# Crystals of space group P4/nmm that contain selenium: calculated lattice parameter a, elastic constant C33 and Young's modulus

Calculations with PET-OMat-S in UPET yielded the lattice parameter a, elastic constant C33 and Young's modulus of 6 crystals of space group P4/nmm that contain selenium, which are listed below.

| crystal | a (Å) | C33 (GPa) | Young's modulus (GPa) |
|---|---|---|---|
| RbLiSe | 4.64 | 30.2 | 33.12 |
| KLiSe | 4.53 | 35.3 | 37.26 |
| InAgSe2 | 4.03 | 78.6 | 41.27 |
| NaAuSe | 4.22 | 55.9 | 25.36 |
| NaAgSe | 4.28 | 60.0 | 43.26 |
| NaCuSe | 4.09 | 61.5 | 51.55 |

In general, a higher elastic constant C33 is accompanied by a smaller lattice parameter a. Not all crystals follow this pattern. The elastic constant C33 is higher for NaAgSe (60.0 GPa) than for NaAuSe (55.9 GPa), whereas the lattice parameter a of NaAgSe (4.28 Å) is larger than that of NaAuSe (4.22 Å). The elastic constant C33 decreases with each step down the group, as seen in the series NaCuSe 61.5 GPa, NaAgSe 60.0 GPa, NaAuSe 55.9 GPa.